Results for elemental crystals: density of states near the Fermi level and Fermi velocity

Each of the 16 elemental crystals in the table was calculated with LDA in ABINIT 10.8.3, and the columns give the resulting density of states near the Fermi level and Fermi velocity. Before these calculations, all structures had been relaxed with PBE.

| crystal | structure | DOS within 0.2 eV of the Fermi level (states/eV per atom) | mean Fermi velocity (×10⁵ m/s) |
|---|---|---|---|
| Au | bcc | 0.296 | 13.600 |
| Al | hcp | 0.431 | 14.706 |
| W | bcc | 0.482 | 8.040 |
| Li | hcp | 0.500 | 7.527 |
| Mo | bcc | 0.639 | 7.813 |
| Hf | hcp | 0.837 | 3.824 |
| Rb | I4_1/amd | 0.867 | 6.300 |
| Rb | hcp | 0.904 | 6.990 |
| Fe | bcc | 0.975 | 3.988 |
| Ti | hcp | 1.135 | 2.628 |
| Ta | hcp | 1.302 | 4.820 |
| Nb | hcp | 1.413 | 4.723 |
| Zr | fcc | 1.524 | 4.820 |
| Ni | fcc | 1.776 | 2.726 |
| Fe | fcc | 1.780 | 3.507 |
| Ni | bcc | 1.875 | 2.377 |

Where the Fermi velocity is higher, the density of states near the Fermi level is usually lower. Compare Ta and Hf: the Fermi velocity is 4.820 ×10⁵ m/s for Ta and 3.824 ×10⁵ m/s for Hf, yet the density of states near the Fermi level of Ta, 1.302 states/eV per atom, is higher than that of Hf, 0.837 states/eV per atom.